### Computed values for crystals that contain lanthanum: elastic constant C11, bulk modulus, Fermi velocity and Poisson's ratio

Here we have 7 crystals that contain lanthanum. For each one the table gives the elastic constant C11, bulk modulus, Fermi velocity and Poisson's ratio. These are calculated values, from LDA runs in Quantum ESPRESSO 7.5.

<table>
<tr><th>crystal</th><th>C11 (GPa)</th><th>bulk modulus (GPa)</th><th>mean Fermi velocity (×10⁵ m/s)</th><th>Poisson's ratio</th></tr>
<tr><td>LaS (rock salt)</td><td>236.97</td><td>96.33</td><td>7.5</td><td>0.30</td></tr>
<tr><td>LaSe (rock salt)</td><td>211.34</td><td>83.59</td><td>7.1</td><td>0.31</td></tr>
<tr><td>LaTe (rock salt)</td><td>176.14</td><td>67.36</td><td>6.9</td><td>0.34</td></tr>
<tr><td>LaH2 (fluorite)</td><td>94.87</td><td>70.02</td><td>5.2</td><td>0.30</td></tr>
<tr><td>LaCd (CsCl type)</td><td>63.05</td><td>55.67</td><td>3.5</td><td>0.35</td></tr>
<tr><td>LaIn (CsCl type)</td><td>69.59</td><td>59.15</td><td>3.1</td><td>0.34</td></tr>
<tr><td>LaTl (CsCl type)</td><td>66.84</td><td>60.18</td><td>2.7</td><td>0.38</td></tr>
</table>

The elastic constant C11 and the Fermi velocity tend to rise together in this table. A crystal with a higher elastic constant C11 will most often have a higher Fermi velocity. A few may break the pattern. The trend does not hold for every pair. Compare LaIn with LaCd. The elastic constant C11 of LaIn is 69.59 GPa, that of LaCd is 63.05 GPa. But the Fermi velocity of LaIn is lower, at 3.1 ×10⁵ m/s against 3.5 ×10⁵ m/s. Which crystal has the highest Fermi velocity? It is LaS, at 7.5 ×10⁵ m/s. The lowest belongs to LaTl, at 2.7 ×10⁵ m/s. Now group the crystals. Take the 3 that belong to the CsCl type. Their Fermi velocity averages 3.1 ×10⁵ m/s. For the rest, the average is 6.7 ×10⁵ m/s.